# Formation energy, volume per atom and maximum atomic spin moment across crystals of space group P2_1/m, calculated values

For 16 crystals of space group P2_1/m I calculated the formation energy, volume per atom and maximum atomic spin moment with PBE+U in VASP 6.6.1. The results are in the table that follows.

| crystal | formation energy (eV/atom) | volume per atom (Å³) | max. spin moment of an atom (μB) |
|---|---|---|---|
| Mn2P3O10 | −2.52 | 12.4 | 4.38 |
| VNiO3F | −2.14 | 10.8 | 1.79 |
| CoCu2O3 | −1.00 | 10.6 | 2.68 |
| Ca2TaVO6 | −3.28 | 12.1 | 1.84 |
| CrAuF4 | −2.07 | 15.8 | 3.00 |
| CrMoO3F2 | −2.38 | 13.9 | 3.73 |
| Eu2Pd4Bi5 | −0.51 | 25.5 | 6.74 |
| GdAlAg | −0.39 | 22.2 | 6.98 |
| EuNbF7 | −3.69 | 13.9 | 6.71 |
| Gd2Ag2Ge3 | −0.52 | 21.1 | 6.95 |
| CdCo2O3 | −1.23 | 15.3 | 2.63 |
| EuGa4Pt | −0.59 | 19.7 | 6.70 |
| SrV2MnO8 | −2.29 | 14.4 | 3.01 |
| V2CoPb2O8 | −1.97 | 15.6 | 2.66 |
| Eu3BiSb5 | −0.68 | 31.1 | 6.73 |
| Ca2MnCr3O9 | −2.40 | 10.7 | 4.12 |

Formation energy and volume per atom broadly move together. Most crystals with a higher formation energy also have a larger volume per atom. Not every crystal fits. Compared with CrMoO3F2, CoCu2O3 has a higher formation energy (−1.00 eV/atom versus −2.38 eV/atom) but a smaller volume per atom (10.6 Å³ versus 13.9 Å³). A further counterexample is VNiO3F compared with EuNbF7. The formation energy of VNiO3F is higher (−2.14 eV/atom vs. −3.69 eV/atom), while its volume per atom of 10.8 Å³ is smaller than the 13.9 Å³ I computed for EuNbF7. Of all entries, GdAlAg shows the highest formation energy (−0.39 eV/atom), while EuNbF7 shows the lowest formation energy (−3.69 eV/atom). Mean formation energy: −2.57 eV/atom for the 4 crystals that contain fluorine, −1.45 eV/atom for the others.